### Band gap and minimum optical phonon frequency for a set of crystals that contain germanium

Here 10 crystals that contain germanium are compared by their band gap and minimum optical phonon frequency, each value calculated with PBEsol as implemented in VASP.

| crystal | band gap (eV) | min. optical phonon at Γ (cm⁻¹) |
|---|---|---|
| BePt2Ge (Heusler) | 0.000 | 90.91 |
| Si3Ge3Sn2 (P3m1) | 0.000 | 35.98 |
| Si4GeC (Imm2) | 0.000 | 100.12 |
| Ge3SnTe4 (R3m) | 0.000 | 40.85 |
| Mg4GeC (P4/mmm) | 0.000 | 102.89 |
| BeGeAs2 (P3m1) | 0.000 | 64.69 |
| Ti2SiGe (P-6m2) | 0.000 | 180.19 |
| TiGeO3 (Amm2) | 1.816 | -175.35 |
| GeO2 (P1) | 3.619 | 22.36 |
| GeF2 (fluorite) | 3.690 | -104.24 |

As a rule, though not without exceptions, a larger band gap goes with a lower minimum optical phonon frequency in this table. Against the tendency, GeO2 combines a larger band gap than TiGeO3 (3.619 eV against 1.816 eV) with a minimum optical phonon frequency that is higher (22.36 cm⁻¹ against -175.35 cm⁻¹). Of all entries, Ti2SiGe shows the highest minimum optical phonon frequency (180.19 cm⁻¹), while TiGeO3 shows the lowest (-175.35 cm⁻¹). Among the crystals, 3 contain silicon. Their mean minimum optical phonon frequency is 105.43 cm⁻¹, while that of the others is 6.02 cm⁻¹. With PBEsol, calculated band gaps usually come out smaller than the measured values. In the table, a negative frequency stands for an imaginary one. An imaginary frequency means that the structure is not stable in this form.